**Point defects in crystals that contain magnesium: distance to the site's neighbours and gap between filled and empty levels**

Logged here are 8 point defects in crystals that contain magnesium with their distance to the site's neighbours and gap between filled and empty levels, computed at the HSE06 level using the unnamed code.

| crystal | crystal structure | defect | mean distance to neighbours (Å) | gap between filled and empty levels (eV) |
|---|---|---|---|---|
| MgTiNi2Sb2 | I-42d | 12.5% Te | 2.8283 | 0.000 |
| MgSe | wurtzite | 6.25% S | 2.4750 | 3.651 |
| MgB4 | Pnma | Zn-doped, cell of 40 atoms | 2.0320 | 0.000 |
| MgHgS2 | Cm | Cu-doped, cell of 32 atoms | 2.3325 | 1.001 |
| MgWO4 | P2/c | 12.5% Cu | 2.0988 | 3.418 |
| MgTe | R3m | In-doped, cell of 42 atoms | 2.9871 | 0.406 |
| Mg2VO3 | Immm | N-doped, cell of 36 atoms | 2.0843 | 0.000 |
| MgGeO3 | R-3 | 4.17% S | 2.2544 | 4.731 |

Gap between filled and empty levels and distance to the site's neighbours do not appear to be connected in any clear way across these crystals. Averaged over the 3 crystals that contain oxygen, the gap between filled and empty levels is 2.716 eV. For the remainder the average is 1.012 eV.